Calculated mean nearest-neighbour distance and band gap for crystals of space group Cm

The table lists 11 crystals of space group Cm together with their mean nearest-neighbour distance and band gap, as calculated with PBEsol in GPAW 26.7.0.

| crystal | mean nearest-neighbour distance (Å) | band gap (eV) |
|---|---|---|
| Rb4Sb3Br3 | 3.1126 | 0.0 |
| Sn4Te3S5 | 2.6638 | 0.0 |
| MnZnTe2 | 2.6250 | 0.8 |
| Ge6TeS5 | 2.5540 | 0.3 |
| TaNb2P3 | 2.5159 | 0.0 |
| Ge3Sn | 2.5021 | 0.0 |
| Ti3NbSi8 | 2.4918 | 0.0 |
| Zn3Cd3Te2Se3S | 2.4840 | 0.8 |
| Hf2Pt2SeS7 | 2.4267 | 0.5 |
| Zn4Se3S | 2.3821 | 1.4 |
| Sc2HfGeO7 | 1.8873 | 4.4 |

None of the other crystals reaches the mean nearest-neighbour distance of Rb4Sb3Br3, which is 3.1126 Å, and none goes below that of Sc2HfGeO7, which is 1.8873 Å. As a rough rule here, the larger the band gap, the smaller the mean nearest-neighbour distance. MnZnTe2 and Ti3NbSi8 go against this. The band gap of MnZnTe2 is larger (0.8 eV versus 0.0 eV), but its mean nearest-neighbour distance, 2.6250 Å, is larger than the 2.4918 Å of Ti3NbSi8. A further exception is Ge6TeS5 compared with Ge3Sn. Although the band gap of Ge6TeS5 is larger (0.3 eV versus 0.0 eV), its mean nearest-neighbour distance is larger (2.5540 Å versus 2.5021 Å).